For 15 crystals that contain chlorine I ran PET-OMAD-S calculations in UPET 0.3.1. The table shows the resulting Poisson's ratio, Young's modulus and transverse speed of sound.

```
crystal                     Poisson's ratio  Young's modulus (GPa)  transverse speed of sound (km/s)
InCl (Cmcm)                            0.34                     21                             1.324
KCdCl3 (cubic perovskite)              0.32                     36                             2.085
Cs4SnPbCl12 (P4/mmm)                   0.24                     15                             1.267
Sn2Pb2P2BrCl (P2/m)                    0.32                     45                             1.634
Mg2Cd2P2BrCl (C2)                      0.33                     27                             1.712
CsK3Cl4 (Pm-3m)                        0.29                     22                             1.900
CsSnI2Cl (Pmmm)                        0.34                     17                             1.183
CsPbCl3 (cubic perovskite)             0.33                     26                             1.538
CsPbI2Cl (Pmmm)                        0.38                     12                             0.938
Zn4Cd2Hg2P4BrCl3 (Fmm2)                0.33                     38                             1.692
KCl (rock salt)                        0.27                     25                             2.194
Li3AgCl4 (Pm-3m)                       0.33                     43                             2.270
K2InAgCl6 (Fm-3m)                      0.36                     26                             1.741
Ca6BiPCl6 (P4/mmm)                     0.24                     60                             2.849
BaSbCl (Cc)                            0.36                     21                             1.316
```

I see a tendency for a higher transverse speed of sound to come with a higher Young's modulus, with a few entries that don't follow it. I'd point to KCl and Sn2Pb2P2BrCl as one exception. The transverse speed of sound is 2.194 km/s for KCl and 1.634 km/s for Sn2Pb2P2BrCl, while the Young's modulus is 25 GPa for KCl and 45 GPa for Sn2Pb2P2BrCl, so the Young's modulus of KCl is lower despite its higher transverse speed of sound. A further case is CsK3Cl4 against Zn4Cd2Hg2P4BrCl3. Although CsK3Cl4 has the higher transverse speed of sound (1.900 km/s vs. 1.692 km/s), the Young's modulus of CsK3Cl4 is lower than that of Zn4Cd2Hg2P4BrCl3, 22 GPa vs. 38 GPa. I get a mean Young's modulus of 42 GPa for the 4 crystals that contain phosphorus and 24 GPa for all others. The Young's modulus ranges from 12 GPa for CsPbI2Cl up to 60 GPa for Ca6BiPCl6.